Crystals that contain nitrogen: Fermi velocity and density of states near the Fermi level

Here are 9 crystals that contain nitrogen. The columns show Fermi velocity and density of states near the Fermi level. These are calculated values. The method is AM05, and the program is Elk. A separate method was used for the structures. They were relaxed with PBEsol first.

| crystal | structure | mean Fermi velocity (×10⁵ m/s) | DOS within 0.2 eV of the Fermi level (states/eV per atom) |
|---|---|---|---|
| TiMoN2 | P-6m2 | 2.082 | 0.338 |
| TiWN2 | P-6m2 | 2.398 | 0.220 |
| TiNbN2 | P-6m2 | 2.452 | 0.607 |
| TaMoCN | P3m1 | 3.317 | 0.400 |
| NbN | NiAs type | 4.748 | 0.202 |
| HfTaCN | P3m1 | 5.020 | 0.198 |
| MoN | WC type | 6.394 | 0.533 |
| TiN | rock salt | 7.426 | 0.398 |
| AlGaSbN | P3m1 | 8.105 | 0.271 |

AlGaSbN has the highest Fermi velocity in the table, at 8.105 ×10⁵ m/s. TiMoN2 has the lowest, at 2.082 ×10⁵ m/s. Sort the crystals by density of states near the Fermi level. The Fermi velocity then shows no clear order.